# Density, mean nearest-neighbour distance and formation energy of crystals that contain arsenic

For 11 crystals that contain arsenic, the table gives density, mean nearest-neighbour distance and formation energy. The values come from PBEsol calculations that I run in VASP 6.6.1. No calculation goes into the mean atomic mass. The formula fixes it.

```
crystal,structure,density (g/cm³),mean nearest-neighbour distance (Å),mean atomic mass (u),formation energy (eV/atom)
Rb2SnAs2,Ibam,4.06,2.9873,87.9,-0.4021
Ba4CdSnAs4,Cm,5.51,2.9159,108.0,-0.8715
Al2SbAs,P4/mmm,5.00,2.7454,62.7,-0.0361
Eu2CuAgAs2,P-6m2,8.16,2.7135,104.2,-0.8295
Mg2CdAs2,P-4m2,4.85,2.6874,62.2,-0.3596
AlGaIn3As5,R3m,5.21,2.5252,81.6,-0.2412
V4MoAs4C,P3m1,7.49,2.3849,61.1,-0.3654
KCrSbAsS7,P1,3.12,2.3589,46.6,-0.3693
ScPb2AsO6,Fm-3m,8.68,2.0557,63.0,-1.9159
B4SbAs2P,P-42m,5.10,2.0484,43.2,0.0462
Li3AsO4,I4/mmm,3.99,1.8991,20.0,-1.7891
```

Crystals with a higher mean atomic mass mostly have a larger mean nearest-neighbour distance as well, though not without exception. Against this tendency, AlGaIn3As5 has a higher mean atomic mass than Al2SbAs (81.6 u against 62.7 u) and yet a smaller mean nearest-neighbour distance (2.5252 Å against 2.7454 Å).